# Crystals that contain antimony: formation energy, elastic constant C11, maximum zone-centre phonon frequency without LO shift and shear modulus

The numbers below are calculated, not measured: formation energy, elastic constant C11, maximum zone-centre phonon frequency without LO shift and shear modulus for 8 crystals that contain antimony, obtained with LDA in CP2K 2026.2.

```
crystal,formation energy (eV/atom),C11 (GPa),"max. phonon at Γ, no LO shift (cm⁻¹)",shear modulus (GPa)
InSb (zinc blende),-0.114,66.4,180,22
InSbAsN (P3m1),0.262,106.7,463,22
AlIn2Sb2As (P3m1),-0.172,92.5,319,26
AlIn2SbAs2 (P3m1),-0.188,95.6,312,27
GeBi2Sb2Te7 (P-3m1),-0.146,89.6,168,29
SbAsSe3 (R3m),-0.171,115.4,227,33
Ge2Sb2Se5 (P-3m1),-0.228,114.6,211,36
GaB2SbAs2 (P3m1),0.131,203.9,644,76
```

Among the 4 crystals that contain indium, the mean shear modulus is 24 GPa. The remaining crystals give 44 GPa. As a rough rule, crystals with a higher shear modulus here also tend to have a higher elastic constant C11, though not in every case. Compare GeBi2Sb2Te7 with InSbAsN. Although GeBi2Sb2Te7 has the higher shear modulus, 29 GPa against 22 GPa, its elastic constant C11 of 89.6 GPa is lower than that of InSbAsN, 106.7 GPa.